Calculations with LDA in VASP gave the elastic constant C33, effective electron mass and elastic constant C44 shown here. The set covers 6 crystals of space group P6_3/mmc.

| crystal | C33 (GPa) | electron mass (mₑ) | C44 (GPa) |
|---|---|---|---|
| C | 30 | 0.37 | 4.8 |
| MoSe2 | 54 | 0.49 | 21.2 |
| WS2 | 54 | 0.47 | 20.6 |
| MoS2 | 55 | 0.54 | 20.6 |
| NaTaO2 | 276 | 1.31 | 90.4 |
| GaCuO2 | 549 | 0.49 | 32.2 |

The effective electron mass is largest for NaTaO2 and smallest for C. The two values are 1.31 mₑ and 0.37 mₑ. A larger effective electron mass usually goes with a higher elastic constant C44 in this table. Not all pairs follow the trend. MoS2 has a larger effective electron mass than MoSe2 (0.54 mₑ vs. 0.49 mₑ). Its elastic constant C44 is lower, though: 20.6 GPa vs. 21.2 GPa.